I calculated elastic constant C12, Debye temperature and elastic constant C33 for 7 crystals that contain iridium with PET-OMAD-S, using UPET. The results are collected in the table below.

\begin{tabular}{lrrrr}
\hline
crystal & structure & C12 (GPa) & elastic Debye temperature (K) & C33 (GPa) \\
\hline
TaNbIr6 & P-6m2 & 222.2 & 396 & 642 \\
CuIr3 & P-6m2 & 185.2 & 387 & 480 \\
CuIr & WC type & 207.7 & 345 & 383 \\
Al4CuIr & P4/mmm & 47.7 & 317 & 223 \\
TaIr & P4/mmm & 161.1 & 310 & 479 \\
Sc2Ir & I4/mcm & 97.4 & 258 & 195 \\
Al3Cu3Ir2 & P3m1 & 115.3 & 238 & 143 \\
\hline
\end{tabular}

As a rule, the Debye temperature is higher where the elastic constant C33 is higher, though not in every case. TaIr and CuIr are an exception. TaIr has the higher elastic constant C33 (479 GPa against 383 GPa). Yet its Debye temperature is lower, at 310 K against 345 K. The largest value of Debye temperature in this set, 396 K, is that of TaNbIr6. The smallest, 238 K, is that of Al3Cu3Ir2.